## Calculated change in volume per atom and distance to the site's neighbours for point defects in crystals that contain oxygen

Below you'll find change in volume per atom and distance to the site's neighbours for 7 point defects in crystals that contain oxygen. These are calculated values (PBEsol, run in VASP).

```
crystal,crystal structure,defect,change in volume (%),mean distance to neighbours (Å)
PbTiO3,P4mm,16.7% Cl,11.66,2.4057
Ta2Cd2O7,Fd-3m,"Tl-doped, cell of 44 atoms",0.86,2.3974
ZnO,I4/mmm,"6.25% Fe, −0.8% biaxial strain in the (001) plane",0.29,2.1150
MgZnO2,P4/mmm,"N-doped, cell of 32 atoms",0.11,2.0937
Ta3VO10,Amm2,5% N,1.57,1.9519
HfTi2VO8,Pm,"Ta-doped, cell of 24 atoms",2.99,1.9342
Si3GeO8,C2/m,6.25% N,0.81,1.8335
```

PbTiO3 with 16.7% Cl has the largest change in volume per atom in the table (11.66 %), and N-doped MgZnO2 has the smallest change in volume per atom (0.11 %). In this set, knowing the change in volume per atom doesn't tell you much about the distance to the site's neighbours.